The density and mean nearest-neighbour distance given here for 9 crystals with the spinel structure come from SevenNet-l3i5 calculations in SevenNet 0.13.0. Mean atomic mass is derived from composition and is not a calculated result.

```
crystal,mean atomic mass (u),density (g/cm³),mean nearest-neighbour distance (Å)
MnAl2O4,25,4.01,1.96
NaTi2O4,26,3.66,2.05
Ga2CoO4,37,5.77,2.01
ZnIn2O4,51,6.41,2.10
ZnIn2S4,60,4.53,2.48
MgCr2Se4,63,4.74,2.56
Cr2CdSe4,76,5.49,2.57
ZnIn2Se4,87,5.61,2.60
ZnIn2Te4,115,5.89,2.81
```

The mean nearest-neighbour distance mostly follows the mean atomic mass, being larger in crystals whose mean atomic mass is higher. Against this, Ga2CoO4 has a higher mean atomic mass than NaTi2O4 (37 u against 26 u) but a smaller mean nearest-neighbour distance (2.01 Å against 2.05 Å). The mean nearest-neighbour distance is largest for ZnIn2Te4 and smallest for MnAl2O4, at 2.81 Å and 1.96 Å.